# Calculated mean nearest-neighbour distance, formation energy, maximum zone-centre phonon frequency without LO shift and minimum optical phonon frequency for crystals of space group Cm

For each of 9 crystals of space group Cm, the mean nearest-neighbour distance, formation energy, maximum zone-centre phonon frequency without LO shift and minimum optical phonon frequency were calculated with rVV10, using the unnamed plane-wave code, and are entered in the table.

| crystal | mean nearest-neighbour distance (Å) | formation energy (eV/atom) | max. phonon at Γ, no LO shift (cm⁻¹) | min. optical phonon at Γ (cm⁻¹) |
|---|---|---|---|---|
| AsP3 | 2.29 | 0.035 | 428.41 | 108.3 |
| Ge7SnO8 | 1.97 | -1.299 | 631.07 | 33.2 |
| Bi3As | 2.93 | 0.064 | 144.70 | 29.8 |
| W3Te5S | 2.62 | -0.107 | 339.95 | 27.4 |
| Ge7SnTe8 | 2.89 | -0.126 | 149.83 | 25.7 |
| InB2PN2 | 1.65 | -0.195 | 1146.27 | -85.0 |
| GaB2PN2 | 1.61 | -0.382 | 1141.79 | -85.6 |
| AlB2SbN2 | 1.67 | -0.163 | 1150.21 | -95.5 |
| Al3B4N7 | 1.53 | -0.982 | 1277.45 | -111.7 |

Of all entries, Bi3As shows the highest formation energy (0.064 eV/atom) and Ge7SnO8 the lowest (-1.299 eV/atom). On the whole, crystals with a larger mean nearest-neighbour distance also have a higher formation energy, though not without exception. Compare Ge7SnO8 with InB2PN2: Ge7SnO8 has the larger mean nearest-neighbour distance (1.97 Å against 1.65 Å) but the lower formation energy (-1.299 eV/atom against -0.195 eV/atom). Negative values in the phonon table stand for imaginary frequencies. These show that the structure is not stable in this form.